Band gap and effective hole mass of crystals of three elements

The table lists band gap and effective hole mass for 10 crystals of three elements. All values were calculated with r2SCAN in VASP.

```
crystal   structure  band gap (eV)  hole mass (mₑ)
Ge2TeSe         R3m           0.61           0.251
CsSnP        P6_3mc           0.83           0.488
AlGa5As6         Cm           1.07           0.169
Cd2As3I        C2/c           1.09           0.544
BiPS4          Cmcm           1.52           1.251
Al2SeS2        Imm2           1.65           0.817
KYSe2          R-3m           2.37           0.481
LiCuCl2        R-3m           2.48           1.999
Ca3SeS2       P-3m1           2.58           0.535
Sc3InO6          Cm           4.16           2.704
```

Where the effective hole mass is larger, the band gap is mostly larger too. Cd2As3I and KYSe2 break the trend. The effective hole mass is larger for Cd2As3I (0.544 mₑ) than for KYSe2 (0.481 mₑ). The band gap is smaller for Cd2As3I (1.09 eV) than for KYSe2 (2.37 eV). Sc3InO6 has the largest band gap in the table, 4.16 eV. The smallest band gap belongs to Ge2TeSe, with 0.61 eV.